The table below gives the net spin moment per atom, formation energy and density of 6 crystals that contain ruthenium, calculated with r2SCAN+rVV10 in the unnamed plane-wave code.

```
crystal            net moment per atom (μB)  formation energy (eV/atom)  density (g/cm³)
Fe7Ru (Fm-3m)                           2.7                      0.1526             8.22
NiRuGe (P4/nmm)                         0.5                     -0.1444             9.89
MnRu5Sn6 (C2/m)                         0.5                     -0.1076             9.05
CoRu5Sn6 (C2/m)                         0.4                     -0.0504             9.19
ScRu2BiO6 (R3)                          0.2                     -1.6983             7.80
Ba2TaRuO6 (Fm-3m)                       0.1                     -2.8194             8.21
```

In most cases, going to a crystal with a higher formation energy also brings a larger net spin moment per atom. CoRu5Sn6 and NiRuGe run against this: CoRu5Sn6 has the higher formation energy (-0.0504 eV/atom against -0.1444 eV/atom), yet its net spin moment per atom is smaller (0.4 μB against 0.5 μB). The net spin moment per atom runs from 0.1 μB for Ba2TaRuO6 up to 2.7 μB for Fe7Ru.